## Point defects in crystals that contain germanium: calculated maximum shift of a host atom and outward shift of the neighbours

The table below collects the maximum shift of a host atom and outward shift of the neighbours of 10 point defects in crystals that contain germanium, all of which were calculated at the PET-OMat-S level with UPET 0.3.1.

| crystal | crystal structure | defect | max. shift of a host atom (Å) | mean outward shift of neighbours (Å) |
|---|---|---|---|---|
| SiGe2Sn | P3m1 | Ge-on-Sn antisite (site 2 of 3), cell of 36 atoms | 0.165 | -0.14 |
| HfNiGe | I-4m2 | Hf vacancy, +2% biaxial strain in the (001) plane, cell of 23 atoms | 0.075 | -0.04 |
| MnFe2Ge | R-3m | Ge-on-Mn antisite, cell of 32 atoms | 0.052 | -0.02 |
| SiGe | P2_1/m | Ge vacancy (next to 3 Ge and 1 Si), +2% biaxial strain in the (001) plane, cell of 63 atoms | 0.419 | -0.34 |
| Si2GeSn | R3m | Sn-on-Ge antisite, cell of 52 atoms | 0.144 | 0.14 |
| Si5Ge2 | R3m | Si vacancy (site 4 of 10), cell of 41 atoms | 0.826 | -0.38 |
| HfGe2SnO8 | C222 | Sn-on-Ge antisite, cell of 36 atoms | 0.179 | 0.11 |
| GeC7 | P-43m | C-on-Ge antisite, cell of 64 atoms | 0.234 | -0.23 |
| Si4GeSnC4 | P3m1 | Si vacancy (site 1 of 4), cell of 29 atoms | 0.363 | 0.06 |
| Si10GeC | Cm | Si vacancy (site 8 of 10), cell of 47 atoms | 1.516 | -0.52 |

Of the crystals in the table, the Sn-on-Ge antisite in Si2GeSn has the largest outward shift of the neighbours, at 0.14 Å, while the Si vacancy in Si10GeC has the smallest, at -0.52 Å. On the whole, the maximum shift of a host atom and the outward shift of the neighbours move in opposite directions: where the maximum shift of a host atom is larger, the outward shift of the neighbours is usually smaller.

One departure from the trend concerns the Sn-on-Ge antisite in HfGe2SnO8 and the Hf vacancy in HfNiGe. Although the maximum shift of a host atom of the Sn-on-Ge antisite in HfGe2SnO8 is larger, at 0.179 Å compared with 0.075 Å, its outward shift of the neighbours is larger, 0.11 Å against -0.04 Å. A mean outward shift of the neighbours of 0.04 Å is found for the 4 crystals that contain tin, whereas the others reach an average of -0.26 Å.